**Density and formation energy of crystals that contain lead**

This memo covers 12 crystals that contain lead. For each one the table gives the density and formation energy, calculated with SCAN in VASP 6.6.1.

```
crystal,density (g/cm³),formation energy (eV/atom)
SrYPb6 (Fm-3m),9.99,-0.46
Ge9Pb (R3m),5.80,0.08
GeSnPb6 (P-42m),7.89,0.12
GeSn2Pb3 (Imm2),7.20,0.11
Sn4PbSe5 (I4/mmm),6.51,-0.42
Pb8TeSeS6 (R-3m),7.75,-0.59
CaHfPb2O6 (P4mm),8.30,-2.32
Ba2TiPbO6 (Fm-3m),7.28,-2.72
Mg3PbSe4 (Pm-3m),5.35,-1.10
Sn4PbS5 (I4/mmm),5.63,-0.43
Si2Ge3SnPbC (Pmm2),5.68,0.35
Sn4PbTe5 (I4/mmm),6.76,-0.25
```

Of all entries, SrYPb6 shows the highest density (9.99 g/cm³), while Mg3PbSe4 shows the lowest density (5.35 g/cm³). Density and formation energy do not appear to be related in any obvious way here. In Sn4PbS5 5.63 g/cm³, Sn4PbSe5 6.51 g/cm³, Sn4PbTe5 6.76 g/cm³, where a single element is replaced by the next one down its group each time, the density increases throughout.